Collected here are the heat capacity at 300 K, basal-plane lattice thermal conductivity at 300 K and refractive index of 7 crystals of space group I-4 that contain sulfur, as obtained from PBEsol calculations in VASP.

```
crystal  isobaric heat capacity at 300 K (J/(K·mol of atoms))  basal-plane lattice thermal conductivity at 300 K (W/(m K))  long-wavelength refractive index
Ga2HgS4                                                 22.67                                                          3.0                               2.6
ZnGa2S4                                                 22.36                                                         11.5                               2.5
Ga2CdS4                                                 22.55                                                          6.9                               2.5
BPS4                                                    19.59                                                         15.0                               2.6
AlPS4                                                   20.91                                                          5.4                               2.3
BeSO4                                                   14.42                                                         15.2                               1.6
Al2CdS4                                                 21.63                                                          6.7                               2.3
```

Of all the entries, Ga2HgS4 reaches the highest heat capacity at 300 K and BeSO4 the lowest heat capacity at 300 K, at 22.67 J/(K·mol of atoms) and 14.42 J/(K·mol of atoms) respectively. In most cases, a crystal with a higher heat capacity at 300 K has a lower basal-plane lattice thermal conductivity at 300 K. An exception to the tendency is found in ZnGa2S4 and AlPS4, where the heat capacity at 300 K is higher for ZnGa2S4 (22.36 J/(K·mol of atoms) versus 20.91 J/(K·mol of atoms)) while the basal-plane lattice thermal conductivity at 300 K of ZnGa2S4 is higher (11.5 W/(m K) versus 5.4 W/(m K)). Ga2HgS4 and ZnGa2S4 have nearly the same heat capacity at 300 K, 22.67 J/(K·mol of atoms) and 22.36 J/(K·mol of atoms), but clearly different basal-plane lattice thermal conductivity at 300 K, 3.0 W/(m K) and 11.5 W/(m K). A mean heat capacity at 300 K of 22.53 J/(K·mol of atoms) is found for the 3 crystals that contain gallium, compared with 19.14 J/(K·mol of atoms) for the others.